We calculate the maximum atomic spin moment and degree of spin polarisation near the Fermi level of 9 crystals of space group Cmmm with AM05, running SIESTA, and collect the results in this table. The calculations start from structures already relaxed with PBEsol. The mean atomic mass does not come from the calculations. It follows directly from the formula.

```
crystal   mean atomic mass (u)  max. spin moment of an atom (μB)  degree of spin polarisation (%)
TiVO4                    27.13                              0.90                               96
BaCo3O4                  47.27                              1.49                               80
HfVO4                    48.90                              0.99                              100
Fe5Ni                    56.32                              2.34                               14
TiMnGa2                  60.56                              2.40                                4
ZrMnGa2                  71.40                              2.67                                2
Fe3Ni2Pt                 80.00                              2.68                               41
HfMnGa2                  93.22                              2.54                                3
TaMnGa2                  93.83                              2.60                                8
```

Crystals with a higher degree of spin polarisation near the Fermi level mostly have a smaller maximum atomic spin moment. Fe3Ni2Pt breaks the pattern relative to TiMnGa2. Its degree of spin polarisation near the Fermi level is higher (41 % against 4 %), while its maximum atomic spin moment is larger (2.68 μB against 2.40 μB).

The degree of spin polarisation near the Fermi level follows no steady trend as one element moves down its group: TiMnGa2 4 %, ZrMnGa2 2 %, HfMnGa2 3 %. For the 3 crystals that contain oxygen, the degree of spin polarisation near the Fermi level averages 92 %, compared with 12 % for the rest. ZrMnGa2 shows the lowest degree of spin polarisation near the Fermi level (2 %), while HfVO4 shows the highest (100 %).